Table of density, volume per atom and lattice parameter c for crystals of space group P3m1 that contain silver

Below are 9 crystals of space group P3m1 that contain silver. For each, the table gives density, volume per atom and lattice parameter c as calculated with SCAN in VASP.

| crystal | density (g/cm³) | volume per atom (Å³) | c (Å) |
|---|---|---|---|
| AgRhRu2 | 12.075 | 14.2 | 8.921 |
| Ga2Cu3Ag | 8.828 | 13.7 | 12.585 |
| InAg | 8.900 | 20.8 | 9.412 |
| CuAg2Sn | 9.262 | 17.8 | 8.774 |
| In2Cu3Ag | 8.967 | 16.3 | 12.804 |
| Cu3AgPt2 | 14.088 | 13.5 | 12.934 |
| InCuAg2 | 9.558 | 17.1 | 9.030 |
| Al2Cu3Ag | 7.196 | 13.6 | 12.375 |
| Co2AgRh | 10.423 | 13.1 | 8.601 |

The lattice parameter c of Cu3AgPt2 is 12.934 Å, the largest here. The lattice parameter c of Co2AgRh is 8.601 Å, the smallest here. Sorting by density does not put the lattice parameter c in any clear order. The series Al2Cu3Ag 12.375 Å, Ga2Cu3Ag 12.585 Å, In2Cu3Ag 12.804 Å replaces one element by the next one down its group. The lattice parameter c increases every time.